### Table of formation energy, lattice parameter a and density for crystals of space group P3m1 that contain nitrogen

Using VASP 6.6.1, the formation energy, lattice parameter a and density of 20 crystals of space group P3m1 that contain nitrogen were calculated with r2SCAN+D3(BJ). The results are tabulated below. No calculation is involved in the mean atomic mass, which is fixed by the formula.

| crystal | mean atomic mass (u) | formation energy (eV/atom) | a (Å) | density (g/cm³) |
|---|---|---|---|---|
| GaB5P3N3 | 21.56 | -0.3218 | 2.778 | 3.67 |
| InB5P3N3 | 25.32 | -0.2947 | 2.815 | 4.17 |
| InB2PN2 | 32.57 | -0.4957 | 2.658 | 5.34 |
| Ga2As3P4N3 | 44.18 | 0.3570 | 3.212 | 2.64 |
| ScB5N6 | 15.25 | -0.8704 | 2.563 | 2.42 |
| MgGeN2 | 31.24 | -0.5954 | 3.202 | 4.37 |
| GaB2PN2 | 25.06 | -0.6772 | 2.571 | 4.44 |
| Ga2InAsN2 | 59.53 | -0.1864 | 3.552 | 6.11 |
| Y2Bi2NCl | 107.54 | -0.9079 | 3.530 | 7.30 |
| Al2AsN | 35.72 | -0.4845 | 3.364 | 4.13 |
| AlGa2AsN2 | 44.89 | -0.5639 | 3.386 | 5.27 |
| Ga2B2PN3 | 29.26 | -0.1494 | 2.620 | 4.17 |
| In2B2PN3 | 40.53 | 0.2612 | 2.703 | 5.11 |
| B8P3N5 | 15.59 | -0.4187 | 2.554 | 2.50 |
| Al2As3P4N3 | 37.05 | 0.1968 | 3.182 | 2.27 |
| GaB3PN3 | 21.89 | 0.0512 | 2.875 | 2.78 |
| Al3B5N8 | 15.44 | -0.6779 | 2.625 | 2.55 |
| Sc2AlB3N6 | 19.45 | -0.6352 | 2.700 | 3.05 |
| InB5N6 | 21.08 | -0.6786 | 2.542 | 3.31 |
| AlB2PN2 | 17.93 | -0.7089 | 2.583 | 3.28 |

- Crystals with a larger lattice parameter a mostly have a higher mean atomic mass as well.
- Not all crystals follow this pattern. For GaB3PN3, the lattice parameter a is 2.875 Å and thus larger than the 2.658 Å of InB2PN2, while the mean atomic mass of GaB3PN3 (21.89 u) is lower than that of InB2PN2 (32.57 u).
- Another exception is found for GaB5P3N3 and Ga2B2PN3. Although GaB5P3N3 has the larger lattice parameter a (2.778 Å against 2.620 Å), its mean atomic mass of 21.56 u is lower than that of Ga2B2PN3 (29.26 u).
- No monotonic trend in lattice parameter a is found down the group in the series AlB2PN2 2.583 Å, GaB2PN2 2.571 Å, InB2PN2 2.658 Å, in which only one element is varied.